Calculated densities of states near the Fermi level for crystals that contain mercury

LDA calculations with FLEUR were performed for 11 crystals that contain mercury, and the resulting densities of states near the Fermi level are given in the table. Prior to these calculations, all structures were relaxed with PBE. The values of the mean atomic mass are derived from the composition alone and are not results of the calculations.

```
crystal    structure  mean atomic mass (u)  DOS within 0.2 eV of the Fermi level (states/eV per atom)
Hg2PbP2        P-4m2                 134.1                                                       0.48
Ca3Hg2        P4/mbm                 104.3                                                       0.82
SrAg2Hg         Cmcm                 126.0                                                       0.40
MgHg2         I4/mmm                 141.8                                                       0.29
MgZnHg2O4       Pmmm                  69.4                                                       0.16
Hg2PbSe2S      P-3m1                 133.1                                                       0.18
BaHg2TeC        P3m1                 135.6                                                       0.07
NaHg            Cmcm                 111.8                                                       0.39
Lu6AuHg         Pm-3                 180.9                                                       1.33
GaNi3Hg2      P4/mmm                 107.8                                                       0.57
Ag2Hg         P6/mmm                 138.8                                                       0.32
```

Within this table, the mean atomic mass shows no systematic dependence on the density of states near the Fermi level.